# Results of a calculation of density and mean nearest-neighbour distance for crystals of two elements

The following table gives calculated values of density and mean nearest-neighbour distance for 18 crystals of two elements. The calculations were carried out in VASP 6.6.1 at the PBEsol level. No calculation was needed for the mean atomic mass, which is obtained directly from the chemical formula.

```
crystal,density (g/cm³),mean atomic mass (u),mean nearest-neighbour distance (Å)
MgAl4 (P-1),2.5,26,2.844
Si11C (P3m1),2.4,27,2.234
V4N5 (I4/m),5.7,30,1.951
PdP2 (C2/c),5.7,56,2.250
Al4Rh3 (I4/mmm),6.8,60,2.528
NbP (zinc blende),4.9,62,2.392
SrCa (CsCl type),2.3,64,3.893
Zn4Ni (I4/mmm),6.7,64,2.393
Nb2Cu3 (I4/mmm),8.9,75,2.598
Cu3Sb (Fm-3m),9.0,78,2.659
Mg2Pt (antifluorite),6.7,81,2.691
BaGa2 (P4/nmm),5.6,92,2.926
BaSn5 (P6/mmm),7.0,122,3.151
TaCu (C2/m),13.6,122,2.491
Sr5Pb3 (I4/mmm),6.3,132,3.656
PtSn4 (Ccce),9.5,134,2.791
Hg2O (Pn-3m),10.2,139,2.229
Au3Sn (Cu3Au type),15.9,177,2.970
```

On the whole, the mean atomic mass is higher where the density is higher, even if not every pair of crystals follows this pattern. One pair that departs from this trend is Al4Rh3 and BaGa2. Although the density of Al4Rh3 is higher (6.8 g/cm³ compared with 5.6 g/cm³), its mean atomic mass of 60 u is lower than the 92 u found for BaGa2. The comparison of BaGa2 and Al4Rh3 shows that heavier atoms do not by themselves mean a higher density. The atoms of BaGa2 take up more room, 27.16 Å³ against 14.58 Å³ per atom, and since density is mean atomic mass over volume per atom, this makes BaGa2 the less dense crystal. Splitting the table into the 3 crystals that contain tin and the rest, we obtain mean density values of 10.8 g/cm³ and 6.5 g/cm³, respectively. A close match in density between V4N5 and BaGa2, 5.7 g/cm³ compared with 5.6 g/cm³, does not carry over to the mean atomic mass, which is 30 u for the former and 92 u for the latter.